**Lattice parameter c and minimum direct gap for crystals of space group I-4**

VASP calculations with optB86b-vdW gave the lattice parameter c and minimum direct gap of the 7 crystals of space group I-4 tabulated below.

| crystal | c (Å) | minimum direct gap (eV) |
|---|---|---|
| LiAgB2Te4 | 10.1195 | 1.440 |
| LiAgB2Se4 | 8.9926 | 2.132 |
| LiAgB2S4 | 8.3953 | 2.532 |
| LiAgB2O4 | 6.7352 | 3.404 |
| Be2SiSnP4 | 10.5506 | 1.291 |
| BAsO4 | 6.8495 | 4.682 |
| Al2GaInN4 | 9.0849 | 2.045 |

As a rule, the minimum direct gap is smaller where the lattice parameter c is larger. BAsO4 is an exception: its lattice parameter c is larger than that of LiAgB2O4 (6.8495 Å against 6.7352 Å), yet its minimum direct gap is larger (4.682 eV against 3.404 eV). BAsO4 has the largest minimum direct gap in the table (4.682 eV), Be2SiSnP4 the smallest minimum direct gap (1.291 eV).